# Silicon vacancies in crystals that contain silicon compared by defect formation energy, maximum shift of a host atom and density of states near the Fermi level

Below are defect formation energy, maximum shift of a host atom and density of states near the Fermi level of 12 silicon vacancies in crystals that contain silicon. None of the values is measured. They were computed in the unnamed code with r2SCAN.

| crystal | crystal structure | defect | defect formation energy (eV) | max. shift of a host atom (Å) | DOS within 0.4 eV of the Fermi level (states/eV per atom) |
|---|---|---|---|---|---|
| Ti2NbSi2 | P4/mbm | Si vacancy, cell of 29 atoms | 3.551 | 0.048 | 0.592 |
| Pd2Si | Pnma | Si vacancy, cell of 23 atoms | -0.072 | 0.227 | 0.270 |
| Si5GeSnC | Cm | Si vacancy (site 4 of 5), cell of 31 atoms | 0.682 | 0.910 | 0.154 |
| Si4Sn3 | R3m | Si vacancy (site 8 of 8), cell of 41 atoms | -0.458 | 2.077 | 0.168 |
| ZrTi3Si8 | Amm2 | Si vacancy (next to 6 Si, 4 Ti and 2 Zr), cell of 35 atoms | 0.906 | 0.215 | 0.285 |
| CaSi2 | R-3m | Si vacancy, −1.2% biaxial strain in the (0001) plane, cell of 47 atoms | 2.700 | 0.089 | 0.233 |
| TiSi | Cmmm | Si vacancy, cell of 31 atoms | 0.879 | 0.053 | 0.619 |
| LaSi | Pnma | Si vacancy, cell of 31 atoms | 2.244 | 0.123 | 0.824 |
| Zr2WSi2 | P4/mbm | Si vacancy, cell of 29 atoms | 3.618 | 0.086 | 0.420 |
| W3MoSi8 | Cmmm | Si vacancy (next to 3 Mo, 5 Si and 2 W), cell of 35 atoms | 2.754 | 0.148 | 0.285 |
| PdPt5Si5Ge | P4mm | Si vacancy (site 3 of 5), cell of 47 atoms | 0.405 | 0.163 | 0.151 |
| W4Si7Ge | Amm2 | Si vacancy (site 4 of 5), cell of 35 atoms | 2.538 | 0.174 | 0.287 |

No crystal here exceeds the Si vacancy in Zr2WSi2 in defect formation energy, at 3.618 eV. None falls below the Si vacancy in Si4Sn3, at -0.458 eV. The trend is negative. A higher defect formation energy usually comes with a smaller maximum shift of a host atom. The trend fails for the Si vacancy in W3MoSi8 and the Si vacancy in TiSi. By defect formation energy, the Si vacancy in W3MoSi8 is ahead: 2.754 eV against 0.879 eV. By maximum shift of a host atom, the result is larger for the Si vacancy in W3MoSi8: 0.148 Å against 0.053 Å. Mean defect formation energy: 2.970 eV for the 3 crystals that contain tungsten, 1.204 eV for all others. The defects carry no charge. The energies assume atoms are exchanged with the pure elements.